**Formation energy and longitudinal speed of sound for a set of crystals that contain sulfur**

Calculated formation energy and longitudinal speed of sound are given for 9 crystals that contain sulfur. The calculations used PBEsol and were run in GPAW 26.7.0.

| crystal | formation energy (eV/atom) | longitudinal speed of sound (km/s) |
|---|---|---|
| Pb3SeS2 (I4/mmm) | -0.540 | 3.5 |
| Cd2SeS (P3m1) | -0.595 | 3.8 |
| Pb6SeS5 (P-3m1) | -0.551 | 3.6 |
| BaHfS3 (cubic perovskite) | -1.871 | 5.1 |
| CaS (rock salt) | -2.215 | 6.6 |
| In2TeS (Pmn2_1) | -0.382 | 3.0 |
| Ga2AgAsSeS (C222_1) | -0.384 | 4.4 |
| Al2GaInS6 (R3) | -0.838 | 6.3 |
| Zn2AlAgS4 (I-42m) | -0.786 | 5.3 |

The longitudinal speed of sound ranges from 3.0 km/s for In2TeS to 6.6 km/s for CaS. A higher longitudinal speed of sound mostly goes with a lower formation energy in this set.

Ga2AgAsSeS and Pb6SeS5 do not follow this tendency. Ga2AgAsSeS has the higher longitudinal speed of sound (4.4 km/s against 3.6 km/s), but its formation energy (-0.384 eV/atom) is higher than that of Pb6SeS5 (-0.551 eV/atom). For the 4 crystals in the table that contain selenium, the longitudinal speed of sound averages 3.8 km/s. The remaining crystals average 5.3 km/s.

The results say nothing about whether every crystal listed can be produced. Some of them exist only on paper.